Computed minimum direct gaps for crystals of space group P3m1

Listed here are minimum direct gaps for 10 crystals of space group P3m1. The values were obtained from calculations with PBEsol+D3(BJ) in SIESTA. The calculations were performed on structures relaxed in advance with PBEsol. The mean atomic mass is not a calculated result. It follows directly from the chemical formula.

```
crystal,minimum direct gap (eV),mean atomic mass (u)
InAlN2,0.8,42
AlGa5N6,2.2,38
Cd4HgS5,0.7,81
ZnCdTeSe,0.3,96
Ga6As5P,0.6,69
SiC,3.0,20
GaBSbP,1.0,58
Al5InN6,1.6,28
Ga2InP3,1.1,58
Ga2InN3,0.5,49
```

Where the minimum direct gap is larger, the mean atomic mass is usually lower. Not all crystals follow this pattern. For Cd4HgS5, the minimum direct gap is 0.7 eV and thus larger than the 0.5 eV of Ga2InN3, while the mean atomic mass of Cd4HgS5 (81 u) is higher than that of Ga2InN3 (49 u). At the top of the range in minimum direct gap stands SiC with 3.0 eV. At the bottom stands ZnCdTeSe with 0.3 eV.